## Calculated band gaps of crystals of space group I-42m

Listed below are the band gaps of 7 crystals of space group I-42m, as calculated using optB88-vdW and the VASP 6.6.1 code. Structural relaxation had been carried out beforehand using r2SCAN. The mean atomic mass was obtained from the formula and not from the calculations.

| crystal | band gap (eV) | mean atomic mass (u) |
|---|---|---|
| LaScGa2O6 | 3.188 | 41.9 |
| KLaZr2O6 | 3.752 | 45.6 |
| KLaSn2O6 | 1.756 | 51.1 |
| ZrHf2SnS8 | 1.025 | 68.6 |
| CdAu2SiTe4 | 0.000 | 130.6 |
| CdAu2GeTe4 | 0.000 | 136.2 |
| CdAu2SnTe4 | 0.000 | 141.9 |

The band gap tends to be smaller where the mean atomic mass is higher, although the trend is not strict. An exception is KLaZr2O6: its mean atomic mass (45.6 u) is higher than that of LaScGa2O6 (41.9 u), yet its band gap (3.752 eV) is larger than that of LaScGa2O6 (3.188 eV). Separating the 3 crystals that contain lanthanum from the others gives mean values of the band gap of 2.899 eV and 0.256 eV, respectively.